Worked example: Debye temperatures of crystals that contain lutetium

In this exercise we work with 17 crystals that contain lutetium, whose Debye temperatures were computed at the PET-OMat-S level in UPET 0.3.1. Unlike the other columns, the mean atomic mass comes from the chemical formula, not from the calculations.

| crystal | structure | elastic Debye temperature (K) | mean atomic mass (u) |
|---|---|---|---|
| LuFe2B2C | I4/mmm | 478.4 | 53.38 |
| LaLuAl2O6 | P-3m1 | 476.8 | 46.38 |
| LuBO3 | R-3c | 466.0 | 46.76 |
| SrLuFe2O5 | P4/mmm | 425.6 | 50.47 |
| Lu2VAsO8 | I-4m2 | 424.3 | 50.32 |
| Lu2FeNi3B4C2 | C222 | 416.1 | 54.09 |
| LuYZn17 | R3m | 316.9 | 72.39 |
| Lu2MgC2 | P-3m1 | 310.9 | 79.65 |
| LuMnRh2 | Heusler | 301.2 | 108.93 |
| LaLuO3 | P-6m2 | 285.7 | 72.38 |
| LuInCo2 | Pmma | 274.2 | 101.91 |
| LuSc3Os8 | P3m1 | 265.6 | 152.64 |
| LaLuFe4 | F-43m | 255.4 | 89.54 |
| LuPt5 | P6/mmm | 253.6 | 191.73 |
| Cs3La2LuS6 | C2/m | 226.7 | 86.99 |
| LuTlSe2 | R-3m | 188.3 | 134.32 |
| SmLuTe2 | R-3m | 178.2 | 145.13 |

At the top of the range stands LuFe2B2C, with a Debye temperature of 478.4 K. At the bottom stands SmLuTe2, with 178.2 K. As a rule, though not without exceptions, a higher Debye temperature goes with a lower mean atomic mass in this table. Against the tendency, LuMnRh2 combines a higher Debye temperature than Cs3La2LuS6 (301.2 K against 226.7 K) with a mean atomic mass that is higher (108.93 u against 86.99 u). Averaged over the 3 crystals that contain boron, the Debye temperature comes to 453.5 K, compared with 298.8 K for the rest.